Crystals of space group R-3m compared by formation energy, density and mean nearest-neighbour distance

For 11 crystals of space group R-3m, the table gives the formation energy, density and mean nearest-neighbour distance that PBEsol calculations in VASP 6.6.1 yield.

| crystal | formation energy (eV/atom) | density (g/cm³) | mean nearest-neighbour distance (Å) |
|---|---|---|---|
| PtRh | 0.00 | 17.3 | 2.720 |
| Al4NiRu | -0.35 | 4.7 | 2.463 |
| Y3InN4 | -1.39 | 6.6 | 2.394 |
| Bi2P2S3 | 0.03 | 6.5 | 2.683 |
| VAgP2 | -0.23 | 6.2 | 2.482 |
| Mg2Ga3InO8 | -2.16 | 5.4 | 2.005 |
| Y6ScAlN8 | -1.75 | 5.7 | 2.346 |
| AlNi2Cu4Pt | -0.13 | 10.4 | 2.458 |
| Li4BrN | -0.85 | 2.5 | 2.099 |
| Mg4InSb | -0.17 | 3.6 | 2.851 |
| Sc6InN7 | -1.76 | 5.0 | 2.242 |

The mean nearest-neighbour distance ranges from 2.005 Å for Mg2Ga3InO8 to 2.851 Å for Mg4InSb. Crystals with a higher formation energy mostly have a larger mean nearest-neighbour distance as well.

Compare Bi2P2S3 with Mg4InSb: the formation energy is 0.03 eV/atom for Bi2P2S3 and -0.17 eV/atom for Mg4InSb, while the mean nearest-neighbour distance is 2.683 Å and 2.851 Å. So the crystal with the higher formation energy here has the smaller mean nearest-neighbour distance. AlNi2Cu4Pt and VAgP2 also break the tendency: AlNi2Cu4Pt has the higher formation energy, -0.13 eV/atom against -0.23 eV/atom, but its mean nearest-neighbour distance of 2.458 Å is smaller than the 2.482 Å of VAgP2.

These calculations leave open whether every crystal here can be made. Some of them exist only on paper.